**Table of band gap and formation energy for crystals of 5 elements**

We calculated the band gap and formation energy of 12 crystals of 5 elements with PBEsol. The calculations were run in VASP 6.6.1. The results are in the table. We did not calculate the mean atomic mass. It comes directly from the formula of each crystal.

```
crystal         structure  band gap (eV)  formation energy (eV/atom)  mean atomic mass (u)
Hf2CoNiPt2Si4          Cm            0.0                       -0.82                 97.71
CoNiIrRuSi8          Pmm2            0.0                       -0.50                 52.97
NaAg3Sb4Se7S          R3m            0.0                       -0.28                 88.66
LiLaCdSbAs           Pmmm            0.0                       -0.68                 90.99
CoPt4Ru2Si2Ge2       P3m1            0.0                       -0.27                112.98
Al2Ga4In6As9N3       P3m1            0.0                       -0.07                 72.42
In3AgSbAsSe2         Pmm2            0.0                       -0.23                100.87
Ge2Sn2TeSeS2           P1            0.3                       -0.28                 81.67
CsRbTlSbCl6         F-43m            1.2                       -1.39                 75.72
Al3GaTe2Se2S2          P1            1.8                       -0.70                 62.79
KLaScTaO6            P4mm            1.9                       -3.19                 49.99
Sc2Al3GaIn2N8        C2/m            2.0                       -0.93                 36.39
```

The formation energy is highest for Al2Ga4In6As9N3, at -0.07 eV/atom. It is lowest for KLaScTaO6, at -3.19 eV/atom. In most cases, a larger band gap goes with a lower formation energy. There may be exceptions. Compare Ge2Sn2TeSeS2 with Hf2CoNiPt2Si4. The band gap is larger for Ge2Sn2TeSeS2 (0.3 eV) than for Hf2CoNiPt2Si4 (0.0 eV). But the formation energy of Ge2Sn2TeSeS2 (-0.28 eV/atom) is higher than that of Hf2CoNiPt2Si4 (-0.82 eV/atom).